Results for crystals that contain indium: volume per atom, formation energy and density

Each of the 12 crystals that contain indium below was calculated with PBE+D4 in CP2K 2026.2, and the table gives the resulting volume per atom, formation energy and density.

| crystal | structure | volume per atom (Å³) | formation energy (eV/atom) | density (g/cm³) |
|---|---|---|---|---|
| GaIn6As5P2 | R3m | 27.1 | -0.1943 | 5.24 |
| Al2GaInSb4 | Pm | 30.5 | -0.0694 | 4.94 |
| GaIn2As3 | P3m1 | 26.8 | -0.1849 | 5.42 |
| ZnIn2Se4 | spinel | 25.1 | -0.5361 | 5.78 |
| AlGa3In2Sb6 | P31m | 31.1 | -0.0688 | 5.33 |
| GaIn2P3 | P3m1 | 23.9 | -0.2567 | 4.55 |
| GaInSbAs | Pm | 28.8 | -0.1255 | 5.49 |
| In2SbAs | P3m1 | 32.0 | -0.0852 | 5.53 |
| AlGa2In3As6 | P31m | 25.8 | -0.2111 | 5.16 |
| In3SbAsP | Cm | 29.7 | -0.1255 | 5.33 |
| Ga7InAs7P | Cm | 23.3 | -0.2798 | 5.16 |
| In2SbAs | P1 | 32.0 | -0.1051 | 5.54 |

The formation energy and the volume per atom tend to go together. A higher formation energy usually comes with a larger volume per atom. Al2GaInSb4 and In2SbAs (P1) go the other way. Although the formation energy of Al2GaInSb4 is higher (-0.0694 eV/atom versus -0.1051 eV/atom), its volume per atom of 30.5 Å³ is smaller than the 32.0 Å³ found for In2SbAs (P1). The 6 crystals that contain antimony have a mean volume per atom of 30.7 Å³, the others one of 25.3 Å³.